**The densities of crystals of space group P6/mmm**

For 8 crystals of space group P6/mmm, we calculated the densities with PBE, using VASP. The results are collected in the table that follows. The mean atomic mass in the table is not a result of the calculations. It follows directly from the chemical formula.

| crystal | density (g/cm³) | mean atomic mass (u) |
|---|---|---|
| CaB3 | 2.35 | 18.1 |
| Ca4Zn3 | 2.78 | 50.9 |
| Al3Si2F | 2.61 | 26.0 |
| Cr2Ni | 7.93 | 54.2 |
| Zr3C2N | 5.43 | 52.0 |
| Si3B4 | 2.84 | 18.2 |
| K3Zr2S | 2.89 | 55.3 |
| Sr2CdP3 | 2.85 | 63.4 |

Crystals with a higher mean atomic mass tend to have a higher density as well. One exception is Sr2CdP3. Its mean atomic mass of 63.4 u is higher than the 54.2 u of Cr2Ni, but its density, at 2.85 g/cm³, is lower than that of Cr2Ni, at 7.93 g/cm³. At first it may seem odd that Sr2CdP3 is less dense than Cr2Ni while having the heavier atoms. The reason is that each atom takes up more room, 37.00 Å³ compared with 11.35 Å³, and that more than offsets the extra mass. The density ranges from 2.35 g/cm³ for CaB3 up to 7.93 g/cm³ for Cr2Ni.